## Films with (11-20) faces: surface energy and mean nearest-neighbour distance

The values of surface energy and mean nearest-neighbour distance in the table come from PET-MAD-S 1.6+D3(BJ) calculations in UPET on 9 films with (11-20) faces.

| crystal | crystal structure | film | surface energy (J/m²) | mean nearest-neighbour distance (Å) |
|---|---|---|---|---|
| HgCdTe2(11-20) | R3m | 7.0 Å | 0.4 | 2.78 |
| BiSb(11-20) | R3m | 4.4 Å | 0.4 | 2.97 |
| GaInSb2(11-20) | P3m1 | 11.1 Å | 0.5 | 2.68 |
| KZnP(11-20) | P6_3/mmc | 4.0 Å | 0.7 | 2.54 |
| GaInSbAs(11-20) | R3m | 8.6 Å | 0.7 | 2.53 |
| In5As2P3(11-20) | R3m | 6.3 Å | 0.8 | 2.55 |
| AlBN2(11-20) | P3m1 | 12.8 Å | 0.9 | 1.57 |
| MgCd2O3(11-20) | P3m1 | 7.0 Å | 1.1 | 2.02 |
| HfSiC2(11-20) | P3m1 | 6.6 Å | 2.0 | 1.93 |

Where the mean nearest-neighbour distance is larger, the surface energy is usually lower. In5As2P3(11-20) and GaInSbAs(11-20) run against this tendency: In5As2P3(11-20) has the larger mean nearest-neighbour distance of the two (2.55 Å against 2.53 Å), yet its surface energy, 0.8 J/m², is higher than that of GaInSbAs(11-20), 0.7 J/m².